### Defect formation energy, outward shift of the neighbours and density of states near the Fermi level computed for point defects in crystals that contain magnesium

This section treats 6 point defects in crystals that contain magnesium. The table gives their defect formation energy, outward shift of the neighbours and density of states near the Fermi level, each computed with r2SCAN in the unnamed plane-wave code.

```
crystal         crystal structure                                                       defect  defect formation energy (eV)  mean outward shift of neighbours (Å)  DOS within 0.4 eV of the Fermi level (states/eV per atom)
CaMg2                    P6_3/mmc           Ca-on-Mg antisite (12-fold site), cell of 36 atoms                          0.93                                 0.093                                                       0.62
Ba4Mg2In2Si3Ge               Fmm2                                 In vacancy, cell of 23 atoms                          1.68                                 0.036                                                       0.42
Mg3Sn                    P6_3/mmc                          Sn-on-Mg antisite, cell of 24 atoms                          0.09                                 0.029                                                       0.37
MgNbPt2                    P4/mmm                          Nb-on-Mg antisite, cell of 32 atoms                          1.62                                -0.003                                                       0.52
Mg4Pd3                        R-3  Pd-on-Mg antisite (next to 7 Mg and 7 Pd), cell of 28 atoms                          1.86                                -0.013                                                       0.38
Mg3HfNi8                      R3m                   Ni vacancy (site 1 of 4), cell of 35 atoms                          1.78                                -0.067                                                       0.84
```

The outward shift of the neighbours and the defect formation energy largely run against each other: where the outward shift of the neighbours is larger, the defect formation energy is usually lower. The Ca-on-Mg antisite in CaMg2 and the Sn-on-Mg antisite in Mg3Sn depart from the trend. With an outward shift of the neighbours of 0.093 Å, the Ca-on-Mg antisite in CaMg2 exceeds the Sn-on-Mg antisite in Mg3Sn (0.029 Å), yet the defect formation energy of the Ca-on-Mg antisite in CaMg2, 0.93 eV, is higher than that of the Sn-on-Mg antisite in Mg3Sn, 0.09 eV. For the outward shift of the neighbours, the Ca-on-Mg antisite in CaMg2 marks the upper end of the table at 0.093 Å, and the Ni vacancy in Mg3HfNi8 marks the lower end at -0.067 Å.

The defect energies refer to neutral defects, with atoms exchanged against the pure elements.